The table lists the effective electron mass, formation energy and band gap of 15 crystals that contain bismuth, calculated with PBE in SIESTA 5.4.2.

```json
[
  {"crystal": "Ca2BiBr (P-6m2)", "electron mass (mₑ)": 0.10, "formation energy (eV/atom)": -1.31, "band gap (eV)": 0.32},
  {"crystal": "BeBi3PS4 (P-43m)", "electron mass (mₑ)": 0.13, "formation energy (eV/atom)": -0.19, "band gap (eV)": 0.47},
  {"crystal": "Bi2Sb2Te3Se3 (Cm)", "electron mass (mₑ)": 0.14, "formation energy (eV/atom)": -0.27, "band gap (eV)": 0.48},
  {"crystal": "BiSb3PClO4 (Cm)", "electron mass (mₑ)": 0.25, "formation energy (eV/atom)": -0.85, "band gap (eV)": 0.35},
  {"crystal": "NaBiO2 (I4_1/amd)", "electron mass (mₑ)": 0.28, "formation energy (eV/atom)": -1.36, "band gap (eV)": 1.06},
  {"crystal": "Mn2BiBr (P-6m2)", "electron mass (mₑ)": 0.36, "formation energy (eV/atom)": 0.09, "band gap (eV)": 0.39},
  {"crystal": "ScBiO3 (Cm)", "electron mass (mₑ)": 0.40, "formation energy (eV/atom)": -2.39, "band gap (eV)": 2.26},
  {"crystal": "TaCd2BiO6 (R-3)", "electron mass (mₑ)": 0.43, "formation energy (eV/atom)": -1.84, "band gap (eV)": 2.01},
  {"crystal": "YBiH2O4 (Pm)", "electron mass (mₑ)": 0.52, "formation energy (eV/atom)": -1.91, "band gap (eV)": 2.64},
  {"crystal": "Na3CaBiSe4 (P-43m)", "electron mass (mₑ)": 0.61, "formation energy (eV/atom)": -0.90, "band gap (eV)": 1.76},
  {"crystal": "Cd2AgBiO4 (Pmc2_1)", "electron mass (mₑ)": 0.69, "formation energy (eV/atom)": -0.85, "band gap (eV)": 0.86},
  {"crystal": "NaLiBi2F12 (R-3m)", "electron mass (mₑ)": 0.97, "formation energy (eV/atom)": -2.17, "band gap (eV)": 1.88},
  {"crystal": "NbSi2BiO8 (I-4m2)", "electron mass (mₑ)": 1.33, "formation energy (eV/atom)": -2.22, "band gap (eV)": 1.13},
  {"crystal": "NbBiO4 (Pmn2_1)", "electron mass (mₑ)": 1.91, "formation energy (eV/atom)": -1.96, "band gap (eV)": 3.23},
  {"crystal": "ScBiO3 (R32)", "electron mass (mₑ)": 2.50, "formation energy (eV/atom)": -2.39, "band gap (eV)": 2.17}
]
```

Of all entries, ScBiO3 (R32) has the largest effective electron mass (2.50 mₑ) and Ca2BiBr the smallest effective electron mass (0.10 mₑ). There is a tendency for the effective electron mass to be larger when the band gap is larger.

ScBiO3 (Cm) and NbSi2BiO8 go against this tendency. ScBiO3 (Cm) has the larger band gap (2.26 eV against 1.13 eV), yet its effective electron mass is smaller: 0.40 mₑ against 1.33 mₑ. Also compare TaCd2BiO6 with Cd2AgBiO4. Although the band gap of TaCd2BiO6 is larger (2.01 eV versus 0.86 eV), its effective electron mass is smaller (0.43 mₑ versus 0.69 mₑ). With PBE, calculated band gaps tend to come out smaller than measured values.